Calculated minimum direct gap, mean nearest-neighbour distance and density for 8 crystals of two elements follow. Method: r2SCAN+D3(BJ), program: GPAW. Mean atomic mass is not a calculated result. It follows from the formula.

```json
[
  {"crystal": "Bi2Se3 (R-3m)", "minimum direct gap (eV)": 0.59, "mean atomic mass (u)": 131, "mean nearest-neighbour distance (Å)": 2.90, "density (g/cm³)": 7.524},
  {"crystal": "Se5S (P1)", "minimum direct gap (eV)": 1.43, "mean atomic mass (u)": 71, "mean nearest-neighbour distance (Å)": 2.31, "density (g/cm³)": 4.490},
  {"crystal": "SnO (Pmn2_1)", "minimum direct gap (eV)": 2.35, "mean atomic mass (u)": 67, "mean nearest-neighbour distance (Å)": 2.11, "density (g/cm³)": 5.776},
  {"crystal": "As2S3 (P2_1/c)", "minimum direct gap (eV)": 2.35, "mean atomic mass (u)": 49, "mean nearest-neighbour distance (Å)": 2.27, "density (g/cm³)": 3.497},
  {"crystal": "MgSe (wurtzite)", "minimum direct gap (eV)": 3.43, "mean atomic mass (u)": 52, "mean nearest-neighbour distance (Å)": 2.56, "density (g/cm³)": 3.310},
  {"crystal": "BaI2 (Pnma)", "minimum direct gap (eV)": 3.76, "mean atomic mass (u)": 130, "mean nearest-neighbour distance (Å)": 3.52, "density (g/cm³)": 5.102},
  {"crystal": "GeO2 (P6_322)", "minimum direct gap (eV)": 4.08, "mean atomic mass (u)": 35, "mean nearest-neighbour distance (Å)": 1.74, "density (g/cm³)": 3.335},
  {"crystal": "H2S (P4_2nm)", "minimum direct gap (eV)": 5.13, "mean atomic mass (u)": 11, "mean nearest-neighbour distance (Å)": 1.36, "density (g/cm³)": 1.378}
]
```

Of all entries, BaI2 shows the largest mean nearest-neighbour distance (3.52 Å) and H2S the smallest (1.36 Å). The table shows a tendency for mean atomic mass to follow mean nearest-neighbour distance. Crystals with a larger mean nearest-neighbour distance mostly have a higher mean atomic mass. As2S3 and SnO break the pattern. Mean nearest-neighbour distance: 2.27 Å for As2S3, 2.11 Å for SnO. Mean atomic mass: 49 u for As2S3, 67 u for SnO, so the mean atomic mass of As2S3 is lower.